The table summarizes the minimum direct gap, ionisation energy, electron affinity and surface energy computed for 9 films that contain gallium, using the PBEsol method as implemented in VASP 6.6.1.

| crystal | crystal structure | film | minimum direct gap (eV) | ionisation energy (eV) | electron affinity (eV) | surface energy (J/m²) |
|---|---|---|---|---|---|---|
| Ga3In2As5(11-20) | R3m | 6.2 Å | 0.595 | 5.0 | 4.716 | 0.62 |
| AlGaSe3(010) | Cm | 3.8 Å | 0.924 | 5.2 | 4.264 | 0.33 |
| AlGaInN3(11-20) | P3m1 | 9.8 Å | 1.075 | 5.4 | 4.348 | 1.59 |
| AlGaBSb3(11-20) | P3m1 | 4.1 Å | 1.276 | 5.1 | 3.878 | 0.45 |
| Al2GaAs2P(11-20) | P3m1 | 7.9 Å | 1.355 | 5.4 | 4.299 | 0.80 |
| Al2GaAs3(100) | I-4m2 | 8.0 Å | 1.502 | 5.3 | 4.248 | 0.77 |
| GaIn4AsP4(010) | Cm | 4.1 Å | 1.654 | 5.4 | 3.722 | 0.55 |
| Al3Ga2InN6(010) | Cm | 14.4 Å | 2.135 | 6.1 | 3.946 | 2.06 |
| LiGaS2(010) | Pna2_1 | 15.8 Å | 2.884 | 6.4 | 3.485 | 0.52 |

The largest minimum direct gap is found for LiGaS2(010) (2.884 eV), the smallest for Ga3In2As5(11-20) (0.595 eV). A larger minimum direct gap is generally accompanied by a higher ionisation energy, although the trend is not strict. One counterexample is found in Al2GaAs3(100), whose minimum direct gap is larger than that of AlGaInN3(11-20) (1.502 eV against 1.075 eV) while its ionisation energy is lower (5.3 eV against 5.4 eV).